Calculated outward shift of the neighbours, maximum shift of a host atom and defect formation energy across point defects in crystals that contain vanadium

Below are 10 point defects in crystals that contain vanadium. For each one the table gives the outward shift of the neighbours, maximum shift of a host atom and defect formation energy, as calculated with PET-OMAD-S in UPET 0.3.1.

```
crystal  crystal structure                                               defect  mean outward shift of neighbours (Å)  max. shift of a host atom (Å)  defect formation energy (eV)
V3Al3N8                P-6           N vacancy (next to 3 Al), cell of 27 atoms                                 -0.10                          0.100                         2.191
ZrV2           cubic Laves                   V-on-Zr antisite, cell of 24 atoms                                 -0.07                          0.087                         0.644
VB2                 P6/mmm                          B vacancy, cell of 23 atoms                                 -0.04                          0.042                         1.028
TaV4Mo               F-43m                   V-on-Ta antisite, cell of 24 atoms                                 -0.02                          0.030                         0.727
TaNbVC3               P3m1                  Ta-on-Nb antisite, cell of 24 atoms                                 -0.01                          0.047                        -0.158
V3Mo5                Im-3m  Mo vacancy (next to 2 Mo and 6 V), cell of 31 atoms                                 -0.01                          0.045                         3.326
V2AlC             P6_3/mmc                   V-on-Al antisite, cell of 32 atoms                                  0.00                          0.026                         1.071
VW2N3                P-6m2                    W-on-V antisite, cell of 24 atoms                                  0.02                          0.036                         2.456
VMoN2                P-3m1                          V vacancy, cell of 35 atoms                                  0.06                          0.146                         2.935
Ta2VC3              I4/mmm   C vacancy (next to 5 Ta and 1 V), cell of 29 atoms                                  0.07                          0.131                         0.416
```

- For defect formation energy, the extremes are the Mo vacancy in V3Mo5 (3.326 eV), with the highest value, and the Ta-on-Nb antisite in TaNbVC3 (-0.158 eV), with the lowest value.
- In this table, defect formation energy and outward shift of the neighbours show no clear relation to each other.
- Of the crystals listed, 3 contain tantalum. Their mean defect formation energy is 0.328 eV, while the others have a mean of 1.950 eV.

All defects are neutral, and their energies refer to atoms exchanged with the pure elements.